### Maximum shift of a host atom and defect formation energy for point defects in crystals that contain ruthenium

For each of 9 point defects in crystals that contain ruthenium, the table gives maximum shift of a host atom and defect formation energy. These are LDA results obtained with the unnamed plane-wave code.

\begin{tabular}{lrrrr}
\hline
crystal & crystal structure & defect & max. shift of a host atom (Å) & defect formation energy (eV) \\
\hline
CoPd2RuSi8 & P2/m & Si-on-Pd antisite (site 1 of 2), cell of 24 atoms & 0.056 & 2.0 \\
EuRu4P12 & Im-3 & Eu interstitial, cell of 35 atoms & 0.992 & 2.7 \\
Ru3Mo & P6\_3/mmc & Mo vacancy, cell of 23 atoms & 0.073 & 3.7 \\
TaNbRu6 & C2/m & Ta vacancy, cell of 31 atoms & 0.105 & 4.1 \\
NiRuSi2 & P2\_1 & Ru vacancy, cell of 31 atoms & 0.165 & 2.2 \\
Ru3OsB8 & Amm2 & N interstitial, cell of 37 atoms & 0.495 & 2.9 \\
Y2Ru2O7 & Fd-3m & O vacancy (next to 4 Y), cell of 43 atoms & 0.173 & 6.5 \\
La7PdRuTe2 & Cm & La vacancy (site 1 of 7), cell of 32 atoms & 0.484 & 1.9 \\
RuSi & P2\_13 & Si vacancy, cell of 31 atoms & 0.106 & 3.2 \\
\hline
\end{tabular}

The data show no clear dependence of defect formation energy on maximum shift of a host atom. Defect formation energy: maximum 6.5 eV (the O vacancy in Y2Ru2O7), minimum 1.9 eV (the La vacancy in La7PdRuTe2).